Listed here are 10 crystals that contain lead with their band gaps. The values were calculated with rSCAN, using GPAW 26.7.0. The calculations start from structures relaxed beforehand with PBEsol. The mean atomic mass requires no calculation beyond the formula itself.

| crystal | structure | mean atomic mass (u) | band gap (eV) |
|---|---|---|---|
| SrLi2PbH6 | P4/mmm | 31.5 | 0.653 |
| Si3PbC4 | P3m1 | 42.4 | 0.769 |
| Fe4Si3Pb | R3 | 64.4 | 0.000 |
| PbF2 | P2_12_12_1 | 81.7 | 4.632 |
| SrMg2Pb | P4/mmm | 85.9 | 0.000 |
| NbCoPb | half-Heusler | 119.7 | 1.088 |
| GeSnPb2 | Pmm2 | 151.4 | 0.000 |
| PbTe | P6_3/mmc | 167.4 | 1.214 |
| PbTe | rock salt | 167.4 | 0.931 |
| BaPb | Cmcm | 172.3 | 0.000 |

Across the table, the band gap does not follow the mean atomic mass in any evident way.